Below are 13 point defects in crystals that contain oxygen. For each, the table gives maximum gap near the Fermi level and maximum atomic spin moment as calculated with DD-RSH-CAM in VASP 6.6.1. Before these calculations, all structures had been relaxed with r2SCAN.

| crystal | crystal structure | defect | max. gap near the Fermi level (eV) | max. spin moment of an atom (μB) |
|---|---|---|---|---|
| LaGaO3 | R-3c | Hg-doped, cell of 30 atoms | 3.590 | 0.14 |
| In2CdO4 | spinel | 6.25% Mg | 2.082 | 0.15 |
| YAlO3 | Pnma | Pb-doped, cell of 40 atoms | 3.070 | 0.36 |
| NbInO4 | P2/c | Zn-doped, cell of 24 atoms | 4.214 | 0.40 |
| LiNbO3 | R3c | 7.14% Te | 3.027 | 0.25 |
| Ba2TaBiO6 | R-3 | Ta-on-Ba antisite, cell of 40 atoms | 1.815 | 0.52 |
| MgO | rock salt | As-doped, cell of 54 atoms | 3.773 | 0.40 |
| La3SO3 | R-3 | As-doped, cell of 28 atoms | 0.770 | 0.03 |
| InGaZnO4 | R3m | Sr-doped, cell of 28 atoms | 3.236 | 0.11 |
| HfO2 | P2_1/c | Cd-doped, cell of 24 atoms | 3.757 | 0.70 |
| Ta2O5 | C2/c | H interstitial, cell of 29 atoms | 4.204 | 0.54 |
| V2O5 | Pmmn | Zr-doped, cell of 28 atoms | 4.258 | 0.78 |
| BiFeO3 | R3c | Cr-doped, cell of 30 atoms | 4.026 | 4.36 |

Maximum atomic spin moment and maximum gap near the Fermi level tend to rise together. Where the maximum atomic spin moment is larger, the maximum gap near the Fermi level is mostly larger. Compare the Ta-on-Ba antisite in Ba2TaBiO6 with Hg-doped LaGaO3. The Ta-on-Ba antisite in Ba2TaBiO6 has the larger maximum atomic spin moment (0.52 μB against 0.14 μB), but its maximum gap near the Fermi level is smaller (1.815 eV against 3.590 eV). Zr-doped V2O5 has the largest maximum gap near the Fermi level in the table, 4.258 eV. As-doped La3SO3 has the smallest maximum gap near the Fermi level, 0.770 eV.